## Sodium-doped crystals: density of states near the Fermi level and substitution energy

The following table collects the calculated density of states near the Fermi level and substitution energy of 12 sodium-doped crystals. The calculations were carried out in the unnamed code at the r2SCAN level.

\begin{tabular}{lrrrr}
\hline
crystal & crystal structure & defect & DOS within 0.4 eV of the Fermi level (states/eV per atom) & substitution energy (eV) \\
\hline
Au5Sn & R32 & Na-doped, cell of 24 atoms & 0.26 & -0.84 \\
Sr6TaO8 & Fm-3m & Na-doped, cell of 30 atoms & 0.21 & 0.07 \\
RuO2 & P4\_2/mnm & Na-doped, cell of 24 atoms & 0.53 & 0.20 \\
IrO2 & P4\_2/mnm & Na-doped, cell of 24 atoms & 0.51 & 0.22 \\
MoN & P6\_3mc & Na-doped, cell of 32 atoms & 0.39 & 1.02 \\
ZrHf3Mo2N6 & R3 & Na-doped, cell of 48 atoms & 0.40 & 1.42 \\
HfTi4N5 & R-3m & Na-doped, cell of 40 atoms & 0.37 & 1.51 \\
Hf2Ti5NbSi8 & Pmm2 & Na-doped, cell of 32 atoms & 0.53 & 2.20 \\
Sc2C & CdI2 type & Na-doped, cell of 27 atoms & 0.67 & 2.37 \\
HfMoC2 & P-3m1 & Na-doped, cell of 36 atoms & 0.33 & 3.63 \\
HfW2 & cubic Laves & Na-doped, cell of 24 atoms & 0.59 & 4.86 \\
ZrHf3C4 & Pmmm & Na-doped, cell of 32 atoms & 0.24 & 7.09 \\
\hline
\end{tabular}

The density of states near the Fermi level ranges from 0.21 states/eV per atom for Na-doped Sr6TaO8 to 0.67 states/eV per atom for Na-doped Sc2C. A relation between the density of states near the Fermi level and the substitution energy is not apparent from these data. The energies listed are those of neutral defects, referred to the pure elements for the atoms added or removed.